Computed values for crystals that contain oxygen: effective electron mass and band gap

The following table gives calculated values for 9 crystals that contain oxygen: the effective electron mass and band gap, obtained with LDA in Quantum ESPRESSO. The structures used here come from an earlier relaxation with HSE06. Note on the mass column: these values follow from the formulas and are not calculated results.

| crystal | structure | electron mass (mₑ) | band gap (eV) | mean atomic mass (u) |
|---|---|---|---|---|
| Ca2GeO4 | I4/mmm | 0.43 | 3.25 | 31 |
| BaHfAl2O6 | R32 | 0.53 | 3.21 | 47 |
| ScZrTaO6 | P4_2nm | 1.34 | 3.26 | 46 |
| MgTiO3 | R3c | 1.84 | 3.47 | 24 |
| BaTiAl2O6 | R32 | 0.97 | 1.70 | 34 |
| ZnGeO3 | R-3 | 0.24 | 2.47 | 37 |
| AlHgNO | Pmma | 0.57 | 1.83 | 64 |
| Mg2SiGeO6 | C2/m | 0.37 | 3.82 | 25 |
| ZnAlNO | Pmc2_1 | 0.26 | 1.99 | 31 |

No clear connection between the band gap and the effective electron mass can be read from this table. Although Ca2GeO4 and ScZrTaO6 are nearly equal in band gap, 3.25 eV against 3.26 eV, they differ clearly in effective electron mass, 0.43 mₑ against 1.34 mₑ.